**Crystals that contain scandium and their calculated minimum direct gap, Debye temperature, longitudinal speed of sound and mean nearest-neighbour distance**

We computed the minimum direct gap, Debye temperature, longitudinal speed of sound and mean nearest-neighbour distance of 16 crystals that contain scandium with PBE in VASP 6.6.1. The values are listed below.

```
crystal                    minimum direct gap (eV)  elastic Debye temperature (K)  longitudinal speed of sound (km/s)  mean nearest-neighbour distance (Å)
ScAl3N4 (Pm-3m)                                2.1                        1049.59                               10.84                                 2.11
ScAlO3 (cubic perovskite)                      2.2                         872.05                                9.57                                 1.97
Sc3GaN4 (P4/mmm)                               0.3                         791.06                                8.88                                 2.19
ScAl2InN4 (R-3m)                               2.3                         756.90                                8.48                                 2.14
Sc2AlInN4 (Cmmm)                               0.9                         735.70                                8.34                                 2.18
Sc2Ti2O7 (Fd-3m)                               2.3                         717.08                                8.79                                 2.00
YSc2InN4 (I4/mmm)                              0.7                         630.66                                7.58                                 2.33
ScAl2InN4 (P3m1)                               1.6                         571.30                                7.58                                 1.97
Y2ScInN4 (R-3m)                                1.5                         564.82                                7.05                                 2.37
YScInN3 (Imm2)                                 1.5                         555.37                                6.94                                 2.31
ScAlCu2O4 (C2/m)                               2.0                         515.70                                6.92                                 1.90
ScAlCu2O4 (P-3m1)                              2.3                         502.73                                6.85                                 1.90
Sc2Al3In3N8 (Cmm2)                             1.6                         495.99                                6.90                                 2.02
MgSc4ZnN4F4 (F-43m)                            1.9                         479.13                                6.53                                 2.06
ScAlIn2N4 (P-42m)                              1.5                         459.08                                6.47                                 2.02
ScCuSeO (Pmm2)                                 0.3                         377.03                                5.23                                 2.15
```

Among the crystals in the table, ScAl3N4 has the highest longitudinal speed of sound (10.84 km/s) and ScCuSeO has the lowest longitudinal speed of sound (5.23 km/s). Looking down the table, one sees that the Debye temperature mostly follows the longitudinal speed of sound: crystals with a higher longitudinal speed of sound usually have a higher Debye temperature. Sc2Ti2O7 is an exception to this trend: its longitudinal speed of sound is higher than that of ScAl2InN4 (R-3m) (8.79 km/s against 8.48 km/s), yet its Debye temperature is lower (717.08 K against 756.90 K). Averaged over the 3 crystals that contain copper, the longitudinal speed of sound is 6.33 km/s. For the others, the mean is 8.00 km/s.